The table below lists the effective electron mass and band gap of 7 crystals of space group R32 that contain oxygen, which I calculated with AM05 in SIESTA 5.4.2. Before these calculations, the structures had been relaxed with another method, namely PBE. Unlike the other values, the mean atomic mass follows from the chemical formula and not from the calculations.

```
crystal	electron mass (mₑ)	mean atomic mass (u)	band gap (eV)
LaAl2BiO6	0.32	50	2.568
LaLuAl2O6	1.79	46	4.892
SrHfAl2O6	0.69	42	3.658
LaYAl2O6	1.28	38	4.505
SrAl2SnO6	0.24	36	0.596
Al2GaInO6	0.27	33	2.638
LaScAl2O6	2.12	33	3.759
```

Broadly, I see effective electron mass and band gap rising and falling together here, in the sense that a larger effective electron mass tends to come with a larger band gap. I would point to LaAl2BiO6 and Al2GaInO6 as a case that goes against this. Although LaAl2BiO6 has the larger effective electron mass (0.32 mₑ, compared with 0.27 mₑ), its band gap (2.568 eV) is smaller than that of Al2GaInO6 (2.638 eV). The 4 crystals that contain lanthanum have a mean effective electron mass of 1.38 mₑ, the others one of 0.40 mₑ. I should mention that AM05 usually gives band gaps smaller than the measured values.